This entry holds the effective hole mass, volume per atom and effective electron mass of 11 crystals of space group Cmm2, as calculated with r2SCAN in VASP.

| crystal | hole mass (mₑ) | volume per atom (Å³) | electron mass (mₑ) |
|---|---|---|---|
| AlIn3Sb2P2 | 0.14 | 28.7 | 0.07 |
| MgZn2CdTe2Se2 | 0.31 | 28.1 | 0.14 |
| Sr2Ca2As2O | 0.41 | 25.2 | 0.30 |
| Sc3Al3Ga2P8 | 1.42 | 22.5 | 0.37 |
| V2WO8 | 1.86 | 12.8 | 0.83 |
| Hf2TaIrO8 | 1.84 | 11.9 | 0.65 |
| ZrGeSn2O8 | 1.64 | 11.6 | 0.31 |
| Mg2TaSb3O12 | 1.59 | 11.3 | 0.45 |
| ZrHf2SiO8 | 2.18 | 11.3 | 0.83 |
| HfSiGeSnO8 | 1.55 | 10.4 | 0.36 |
| MgCdB4H16 | 1.86 | 8.9 | 0.57 |

The largest volume per atom in the table belongs to AlIn3Sb2P2 (28.7 Å³), the smallest to MgCdB4H16 (8.9 Å³). Broadly, a larger volume per atom comes with a smaller effective hole mass in this table, although the pattern is not strict.

For V2WO8 and HfSiGeSnO8 the order is different: V2WO8 has the larger volume per atom (12.8 Å³ versus 10.4 Å³), while its effective hole mass (1.86 mₑ) is larger than that of HfSiGeSnO8 (1.55 mₑ). Among the 7 crystals that contain oxygen, the mean volume per atom is 13.5 Å³, compared with 22.1 Å³ for the remaining ones.